# Crystals of space group R3m and their calculated maximum zone-centre phonon frequency without LO shift and basal-plane lattice thermal conductivity at 300 K

The table lists the maximum zone-centre phonon frequency without LO shift and basal-plane lattice thermal conductivity at 300 K of 11 crystals of space group R3m, all calculated with r2SCAN in the unnamed code.

```
crystal     max. phonon at Γ, no LO shift (cm⁻¹)  basal-plane lattice thermal conductivity at 300 K (W/(m K))
Si3Ge5                                     479.2                                                           49
AlGa3InP5                                  458.6                                                           43
AlGa4As5                                   376.3                                                           39
Al2Ga3Sb5                                  328.7                                                           38
AlGa3InAs5                                 371.6                                                           25
Ga5Sb3P2                                   352.0                                                           20
AlGa3InSb5                                 321.6                                                           18
AlIn4Sb5                                   311.1                                                           14
In5Sb4As                                   206.9                                                           12
Cd3Hg2Te5                                  153.3                                                            2
Hg5Te4Se                                   158.0                                                            1
```

Crystals with a higher maximum zone-centre phonon frequency without LO shift tend to have a higher basal-plane lattice thermal conductivity at 300 K as well, though not in every case. The trend fails for AlGa3InAs5 and Al2Ga3Sb5. AlGa3InAs5 leads in maximum zone-centre phonon frequency without LO shift, 371.6 cm⁻¹ to 328.7 cm⁻¹, and yet its basal-plane lattice thermal conductivity at 300 K of 25 W/(m K) is lower than the 38 W/(m K) of Al2Ga3Sb5. The series AlGa3InP5 458.6 cm⁻¹, AlGa3InAs5 371.6 cm⁻¹, AlGa3InSb5 321.6 cm⁻¹ shows the maximum zone-centre phonon frequency without LO shift falling at each step down the group. The mean maximum zone-centre phonon frequency without LO shift is 368.1 cm⁻¹ for the 6 crystals that contain gallium and 261.7 cm⁻¹ for all the others.